## Substitution energy and change in volume per atom of point defects in crystals that contain titanium

The substitution energy and change in volume per atom reported here for 9 point defects in crystals that contain titanium are calculated values. I obtained them with PET-MAD-S 1.6, as implemented in UPET 0.3.1, and list them in the table.

| crystal | crystal structure | defect | substitution energy (eV) | change in volume (%) |
|---|---|---|---|---|
| TiB | Pnma | N-doped, cell of 32 atoms | −0.201 | −1.65 |
| Ti5Al2C3 | R-3m | Si-doped, cell of 40 atoms | −0.238 | −0.87 |
| TiMoCN | P3m1 | B-doped, cell of 32 atoms | 0.699 | 0.66 |
| TiTaNb2C2 | P3m1 | Hf-doped, cell of 24 atoms | −0.065 | 0.92 |
| ZrTiSi4 | Amm2 | Hf-doped, cell of 30 atoms | 0.022 | 1.39 |
| Ti3TaSi8 | Cm | Hf-doped, cell of 24 atoms | 0.133 | 1.65 |
| TiAl3C3 | P6_3/mmc | P-doped, cell of 42 atoms | 0.109 | 2.22 |
| TiTaSi2 | Immm | Sb-doped, cell of 32 atoms | 0.816 | 2.79 |
| HfTiNbN3 | Imm2 | P-doped, cell of 30 atoms | 3.070 | 3.66 |

I find the highest substitution energy for P-doped HfTiNbN3 (3.070 eV) and the lowest substitution energy for Si-doped Ti5Al2C3 (−0.238 eV). The change in volume per atom and the substitution energy broadly go together in this table. A larger change in volume per atom usually comes with a higher substitution energy. An exception is Hf-doped ZrTiSi4: its change in volume per atom of 1.39 % is larger than that of B-doped TiMoCN (0.66 %), but its substitution energy is lower, 0.022 eV compared with 0.699 eV.